Calculations with SevenNet-0, carried out in SevenNet, provide the transverse speed of sound, longitudinal speed of sound and minimum optical phonon frequency of the 9 crystals that contain manganese listed below.

```
crystal       structure  transverse speed of sound (km/s)  longitudinal speed of sound (km/s)  min. optical phonon at Γ (cm⁻¹)
Mn2HgTe2Se         P3m1                              1.32                                 3.2                            21.62
ZrMn2       cubic Laves                              1.48                                 5.0                            97.35
MnCo2Pt5           Cmmm                              1.73                                 4.1                            37.51
MnCu3              Cmmm                              1.92                                 3.8                            67.48
MnNi2Pt            P2/m                              2.11                                 4.4                            37.86
Mn3CdGe2         P6/mmm                              2.40                                 4.4                            45.55
MnCoNi6          P4/mmm                              2.71                                 5.5                           132.26
EuScMn4P4          P2/m                              2.98                                 5.3                            96.10
MnCoB                Cm                              3.34                                 6.5                           116.31
```

The highest transverse speed of sound in the table belongs to MnCoB (3.34 km/s). The lowest belongs to Mn2HgTe2Se (1.32 km/s). The data indicate that longitudinal speed of sound and transverse speed of sound tend to increase together. A higher longitudinal speed of sound is mostly accompanied by a higher transverse speed of sound. One exception is ZrMn2, compared with MnCu3. Although the longitudinal speed of sound of ZrMn2 is higher (5.0 km/s against 3.8 km/s), its transverse speed of sound (1.48 km/s) is lower than that of MnCu3 (1.92 km/s).